**Point defects in crystals that contain selenium and their calculated distance to the site's neighbours, substitution energy and change in volume per atom**

The following table summarizes the distance to the site's neighbours, substitution energy and change in volume per atom of 11 point defects in crystals that contain selenium, as calculated with VASP at the PBEsol level.

| crystal | crystal structure | defect | mean distance to neighbours (Å) | substitution energy (eV) | change in volume (%) |
|---|---|---|---|---|---|
| InAgSeS | R3m | Bi-doped, cell of 28 atoms | 2.92 | 1.6 | 2.942 |
| PdSe2 | Pa-3 | Co-doped, cell of 24 atoms | 2.39 | -0.2 | -2.660 |
| Cd3Te2Se | P3m1 | Cl-doped, cell of 36 atoms | 2.84 | 0.3 | 1.020 |
| MgSe2 | Pa-3 | I-doped, cell of 24 atoms | 2.85 | 0.7 | 2.576 |
| Cd4TeSe3 | Cm | As-doped, cell of 32 atoms | 2.58 | 1.9 | -0.257 |
| Pt4TeSe4S3 | P3m1 | Br-doped, cell of 36 atoms | 2.66 | 0.3 | 1.102 |
| MgSc2Se4 | I4_1/amd | Bi-doped, cell of 28 atoms | 2.75 | 3.1 | 2.507 |
| Pb2SeS | R-3m | Te-doped, cell of 28 atoms | 3.15 | 0.5 | 1.270 |
| Sn3Te2Se | P-3m1 | Br-doped, cell of 24 atoms | 3.12 | 0.3 | 1.907 |
| Mg6TeSe3S2 | P3m1 | Br-doped, cell of 48 atoms | 2.76 | 1.3 | 0.854 |
| ZnCd5Te5Se | P3m1 | As-doped, cell of 36 atoms | 2.57 | 1.3 | -1.481 |

The smallest change in volume per atom is obtained for Co-doped PdSe2, with -2.660 %, and the largest for Bi-doped InAgSeS, with 2.942 %. On the whole, crystals with a larger distance to the site's neighbours are found to have a larger change in volume per atom. This tendency does not hold for Te-doped Pb2SeS and I-doped MgSe2. Although Te-doped Pb2SeS has the larger distance to the site's neighbours of the two (3.15 Å against 2.85 Å), its change in volume per atom, 1.270 %, is smaller than that of I-doped MgSe2, 2.576 %. A mean change in volume per atom of -0.239 % is obtained for the 3 crystals that contain cadmium, and one of 1.312 % for the remaining crystals.

Only neutral defects are treated here. Their energies are referenced to the pure elements, with which atoms are exchanged.